**Sheets that contain selenium compared by energy above the bulk, effective electron mass and layer spacing**

Calculated values of energy above the bulk, effective electron mass and layer spacing are tabulated for 13 sheets that contain selenium. The method is PBE+D3(BJ) and the program VASP.

| crystal | form | energy above the bulk (J/m²) | electron mass (mₑ) | layer spacing (Å) |
|---|---|---|---|---|
| ZrSeS | 5 layers | 0.46 | 0.44 | 5.8940 |
| Al2TeSe | 3 layers | 0.30 | 0.43 | 8.2980 |
| Hf3SeS5 | 2 layers | 0.41 | 0.41 | 5.8666 |
| SnSeS | 5 layers | 0.37 | 0.36 | 5.9279 |
| GeSn3Se4S4 | 2 layers | 0.36 | 0.36 | 5.9056 |
| In4TeSeS2 | 2 layers | 0.29 | 0.18 | 8.4538 |
| Ga2SeS | 3 layers | 0.31 | 0.18 | 7.8014 |
| In4Se3S | 2 layers | 0.29 | 0.17 | 8.2726 |
| In2SeS | 4 layers | 0.30 | 0.17 | 8.1817 |
| InSbSe3 | 2 layers | 0.41 | 0.17 | 9.2772 |
| Bi2Se3 | 2 layers | 0.41 | 0.10 | 9.5125 |
| Bi2TeSe2 | 2 layers | 0.43 | 0.10 | 9.6945 |
| BiAsTeSe2 | 3 layers | 0.44 | 0.09 | 9.4668 |

ZrSeS has the largest effective electron mass in the table (0.44 mₑ) and BiAsTeSe2 the smallest (0.09 mₑ). The layer spacing tends to fall as the effective electron mass rises. Compare Al2TeSe with Ga2SeS: the effective electron mass is 0.43 mₑ and 0.18 mₑ respectively, so Al2TeSe has the larger effective electron mass, yet its layer spacing is larger (8.2980 Å against 7.8014 Å). The mean effective electron mass is 0.10 mₑ over the 3 crystals that contain bismuth and 0.29 mₑ over the remainder.